The table lists 10 crystals with the wurtzite structure with their lattice parameter c, density, volume per atom and band gap. All values were calculated with PBE+D4 in VASP.

| crystal | c (Å) | density (g/cm³) | volume per atom (Å³) | band gap (eV) |
|---|---|---|---|---|
| InN | 5.7416 | 6.82 | 15.678 | 0.000 |
| ZnO | 5.2645 | 5.58 | 12.112 | 0.753 |
| CdSe | 7.0743 | 5.54 | 28.678 | 0.619 |
| InAs | 7.0930 | 5.52 | 28.535 | 0.000 |
| ZnSe | 6.5760 | 5.27 | 22.732 | 1.332 |
| CdS | 6.7585 | 4.77 | 25.167 | 1.191 |
| GaP | 6.3149 | 4.18 | 20.021 | 1.404 |
| AlAs | 6.5778 | 3.72 | 22.767 | 1.742 |
| AlN | 4.9725 | 3.28 | 10.382 | 4.255 |
| SiC | 5.0410 | 3.23 | 10.298 | 2.268 |

Of all crystals here, InN has the highest density. Its value is 6.82 g/cm³. The lowest density belongs to SiC, with 3.23 g/cm³. In most cases, a crystal with a higher density has a smaller band gap. This is a tendency, not a law. InAs and ZnO are a counterexample. With 5.58 g/cm³ against 5.52 g/cm³, ZnO has the higher density. But its band gap is larger: 0.753 eV, against 0.000 eV for InAs. Band gaps calculated with PBE+D4 are usually smaller than measured ones.